Summary of static permittivity, density, mean nearest-neighbour distance and minimum optical phonon frequency for crystals that contain nitrogen

For 19 crystals that contain nitrogen, the static permittivity, density, mean nearest-neighbour distance and minimum optical phonon frequency were calculated with r2SCAN, using the unnamed code, and are summarised in the table.

```
crystal     structure  static relative permittivity  density (g/cm³)  mean nearest-neighbour distance (Å)  min. optical phonon at Γ (cm⁻¹)
LiCSN             R3m                           3.9              1.3                                 1.48                            96.76
AlGa2N3          Imm2                           9.2              5.2                                 1.91                           180.32
NaPN2           I-42d                           9.3              3.2                                 1.83                           149.69
Al2InN3          P3m1                           9.5              4.8                                 1.92                           111.59
Al5In3N8           Pm                           9.7              5.0                                 1.93                            82.42
Li3N           P6/mmm                           9.9              1.3                                 2.01                           −30.01
Al2GaB3N6        P3m1                          10.2              4.0                                 1.66                           110.15
ScAlIn2N4       P-42m                          11.0              5.4                                 2.00                           122.23
YAl2N3           P3m1                          11.2              4.0                                 1.95                            81.53
AlGaBN3          P3m1                          11.6              4.5                                 1.73                           146.50
Sc3AlIn2N6       P31m                          12.4              4.7                                 2.02                           133.17
Sc3GaIn2N6         R3                          12.6              5.1                                 2.05                           107.28
AlN          P6_3/mmc                          20.2              3.5                                 1.90                           258.62
ScAl3N4         Pm-3m                          34.3              4.1                                 2.09                           260.83
YIn2N3          P-3m1                          37.1              7.5                                 2.36                           101.19
Sc4In3N7         C2/m                          40.9              6.2                                 2.24                           138.73
ScInN2         P4/mmm                          51.7              6.5                                 2.28                           158.56
YGaN2            R-3m                          54.8              6.5                                 2.26                            84.43
YAlGaN3          P3m1                          71.3              5.9                                 2.16                            91.48
```

For YAlGaN3, a static permittivity of 71.3 is obtained, the highest in the table. The lowest, 3.9, is obtained for LiCSN. The static permittivity and the mean nearest-neighbour distance tend to rise together, with a higher static permittivity usually accompanied by a larger mean nearest-neighbour distance.

The tendency does not hold for AlN compared with Li3N. With static permittivity values of 20.2 and 9.9, their mean nearest-neighbour distances are 1.90 Å and 2.01 Å, so the mean nearest-neighbour distance of AlN is smaller. A mean static permittivity of 43.6 is obtained for the 4 crystals that contain yttrium, compared with 17.1 for the rest. Negative entries in the phonon frequency table stand for imaginary frequencies, which indicate that the structure is not stable in the form given.